Crystals that contain silicon, calculated volume per atom and minimum direct gap

Calculations with LDA in VASP gave the volume per atom and minimum direct gap shown here. The set covers 9 crystals that contain silicon.

\begin{tabular}{lrrr}
\hline
crystal & structure & volume per atom (Å³) & minimum direct gap (eV) \\
\hline
SiGe9 & I-4m2 & 21.94 & 0.3 \\
SiGe2 & Pmn2\_1 & 21.29 & 0.4 \\
Si3Ge & Imm2 & 20.31 & 0.5 \\
Si4Ge & C2/m & 20.31 & 0.8 \\
Zr2SiN4 & Pm & 14.24 & 2.1 \\
Si2SnO6 & C222 & 15.95 & 3.3 \\
SiGeN2O & P2\_1 & 12.69 & 4.0 \\
SiO2 & Cmcm & 17.65 & 5.4 \\
SiO2 & Ima2 & 17.91 & 5.9 \\
\hline
\end{tabular}

A larger volume per atom usually goes with a smaller minimum direct gap in this table. Not all pairs follow the trend. SiO2 (Ima2) has a larger volume per atom than Zr2SiN4 (17.91 Å³ vs. 14.24 Å³). Its minimum direct gap is larger, though: 5.9 eV vs. 2.1 eV. Group 1: the 4 crystals that contain oxygen, mean volume per atom 16.05 Å³. Group 2: all others, mean volume per atom 19.62 Å³.